This table holds the formation energy and net spin moment per atom that I calculated for 9 crystals that contain nitrogen. The calculations were done with PBE in VASP.

| crystal | formation energy (eV/atom) | net moment per atom (μB) |
|---|---|---|
| HfCrCN (R3m) | -0.765 | 0.609 |
| CrWN2 (P3m1) | -0.320 | 0.458 |
| ZnNiIN (R3m) | 0.436 | 0.423 |
| CrRuCN (R3m) | 0.273 | 0.349 |
| CrW3N4 (P3m1) | -0.191 | 0.238 |
| TiCr2Mo3N6 (P-31m) | -0.649 | 0.184 |
| Zr3VN4 (Cmmm) | -1.519 | 0.181 |
| Li3FeN2 (Ibam) | -0.419 | 0.163 |
| Li2FeOsN6 (R-3) | 0.738 | 0.003 |

Of all the crystals, Li2FeOsN6 has the highest formation energy, at 0.738 eV/atom, and Zr3VN4 has the lowest, at -1.519 eV/atom. Within this set, the net spin moment per atom does not follow the formation energy in any recognizable manner.